Here are 9 crystals of four elements with their elastic constant C33, maximum zone-centre phonon frequency without LO shift and elastic constant C12, all calculated with PET-OMAD-S in UPET 0.3.1.

```
crystal             C33 (GPa)  max. phonon at Γ, no LO shift (cm⁻¹)  C12 (GPa)
CdPb3Se3S (R3m)         73.23                                196.93       39.7
HgPbAsBr (R3m)          14.29                                232.79       12.1
InCdPS (R3m)           107.87                                312.41       42.4
Zn2Cd4Se3S3 (P3m1)     106.32                                315.54       46.3
AlIn6As2P5 (I4mm)       73.68                                373.70       70.4
TaSi3Ge3C (P3m1)       187.74                                635.29       85.2
YSc2GaN4 (R3m)         374.43                                644.41      127.1
Ti3Nb2CN4 (R3m)        426.45                                680.81      139.0
SiGePbC (P3m1)         165.37                                732.68       51.3
```

On the whole, the elastic constant C33 rises with the maximum zone-centre phonon frequency without LO shift: where the maximum zone-centre phonon frequency without LO shift is higher, the elastic constant C33 tends to be higher too. Compare AlIn6As2P5 with InCdPS. The maximum zone-centre phonon frequency without LO shift is 373.70 cm⁻¹ for AlIn6As2P5 and 312.41 cm⁻¹ for InCdPS. The elastic constant C33 is 73.68 GPa and 107.87 GPa. So AlIn6As2P5 has the higher maximum zone-centre phonon frequency without LO shift and yet the lower elastic constant C33. Another exception comes from SiGePbC and YSc2GaN4. The maximum zone-centre phonon frequency without LO shift of SiGePbC is higher, at 732.68 cm⁻¹ compared with 644.41 cm⁻¹ for YSc2GaN4, but SiGePbC still shows an elastic constant C33 of 165.37 GPa, which is lower than the 374.43 GPa of YSc2GaN4. Of the crystals in the table, 3 contain carbon. Their mean maximum zone-centre phonon frequency without LO shift is 682.93 cm⁻¹, against 345.96 cm⁻¹ for the others. CdPb3Se3S has the lowest maximum zone-centre phonon frequency without LO shift, 196.93 cm⁻¹, and SiGePbC the highest, 732.68 cm⁻¹. Keep in mind that calculations like these say nothing about whether each crystal can be made. Some exist only on paper.